### Table of band gap and maximum atomic spin moment for crystals that contain bismuth

The band gap and maximum atomic spin moment of 9 crystals that contain bismuth were calculated with revTPSS, using VASP, and are given in the table. The input structures are PBE relaxed structures.

| crystal | band gap (eV) | max. spin moment of an atom (μB) |
|---|---|---|
| AlFeBi2O6 (Amm2) | 1.3 | 3.933 |
| AlFeBi2O6 (R3) | 1.2 | 3.991 |
| ScFe2BiO6 (R3) | 1.2 | 3.802 |
| ScFeBi2O6 (Cm) | 1.0 | 3.962 |
| InFe2BiO6 (R3) | 0.9 | 3.815 |
| AlFe2BiO6 (R3) | 0.8 | 3.800 |
| TiFeBi2O6 (Amm2) | 0.3 | 3.485 |
| LaRu2BiO6 (R3) | 0.0 | 0.858 |
| VBiN2F2 (Cmmm) | 0.0 | 1.163 |

Maximum atomic spin moment tends to be larger where band gap is larger. AlFeBi2O6 (Amm2) and AlFeBi2O6 (R3) go against this: AlFeBi2O6 (Amm2) has the larger band gap (1.3 eV against 1.2 eV) but the smaller maximum atomic spin moment (3.933 μB against 3.991 μB).